The Young's modulus, minimum optical phonon frequency and elastic constant C12 given here for 11 crystals that contain yttrium were obtained by calculation, using MACE-MPA-0 as implemented in MACE 0.3.16. The column with the mean atomic mass is derived from the formula of each crystal rather than calculated.

| crystal | structure | Young's modulus (GPa) | mean atomic mass (u) | min. optical phonon at Γ (cm⁻¹) | C12 (GPa) |
|---|---|---|---|---|---|
| KYCo2O6 | P4/mmm | 153.4 | 34.19 | -96.7 | 79.10 |
| LiYO2 | P6_3/mmc | 63.7 | 31.96 | 16.2 | 50.94 |
| Y2Mg3Sb4 | P-43m | 15.3 | 81.97 | 31.8 | 32.13 |
| KYMgN2 | P-4m2 | 53.5 | 36.06 | 39.5 | 61.93 |
| LuYCu6 | R-3m | 76.5 | 80.64 | 57.7 | 71.14 |
| YPbPS | P4/mmm | 88.2 | 89.78 | 60.4 | 69.75 |
| YAlFe3Si | P6_3/mmc | 200.5 | 51.92 | 68.6 | 82.62 |
| YAuO2 | R-3m | 92.8 | 79.47 | 88.0 | 79.04 |
| Y3AlN4 | R-3m | 216.6 | 43.72 | 95.4 | 133.34 |
| LaYCO | R3m | 176.2 | 63.96 | 97.8 | 85.21 |
| YAlAsN | P3m1 | 46.9 | 51.20 | 100.0 | 85.72 |

Looking at the elastic constant C12 and the minimum optical phonon frequency side by side, the two tend to rise together. KYCo2O6 and KYMgN2 go against this tendency. The elastic constant C12 of KYCo2O6 (79.10 GPa) is higher than that of KYMgN2 (61.93 GPa), yet its minimum optical phonon frequency (-96.7 cm⁻¹) is lower than the minimum optical phonon frequency of KYMgN2 (39.5 cm⁻¹). The elastic constant C12 hardly separates KYCo2O6 (79.10 GPa) from YAuO2 (79.04 GPa), whereas the minimum optical phonon frequency does: -96.7 cm⁻¹ for KYCo2O6 and 88.0 cm⁻¹ for YAuO2. The table follows the common convention of listing imaginary phonon frequencies as negative numbers. Any structure with one of these is not stable in its present form.